This page collects calculated c-axis Drude plasma energy and elastic constant C12 for 9 crystals that contain rhodium. The calculations were carried out in VASP at the PBE level.

```
crystal   structure  c-axis Drude plasma energy (eV)  C12 (GPa)
Al2CuRh      P4/mmm                              6.9        121
Al3Ni2Rh      P-3m1                              6.3        125
Al3Ni2Rh     P4/mmm                              5.7        125
Al2RhRu      P4/mmm                              5.6        134
Al2NiRh      P4/mmm                              5.1        136
AlRh      CsCl type                              4.8        150
Al3RhIr2     P4/mmm                              4.3        154
Al2RhIr      P4/mmm                              4.5        162
Al2PtRh      P4/mmm                              4.3        214
```

The highest elastic constant C12 in the table is found for Al2PtRh (214 GPa), the lowest for Al2CuRh (121 GPa). Crystals with a higher elastic constant C12 tend to have a lower c-axis Drude plasma energy. This does not hold for every pair. Al2RhIr has a higher elastic constant C12 than Al3RhIr2 (162 GPa against 154 GPa), but a higher c-axis Drude plasma energy (4.5 eV against 4.3 eV). Averaged over the 3 crystals that contain nickel, the elastic constant C12 is 129 GPa. For the remaining crystals, the average is 156 GPa.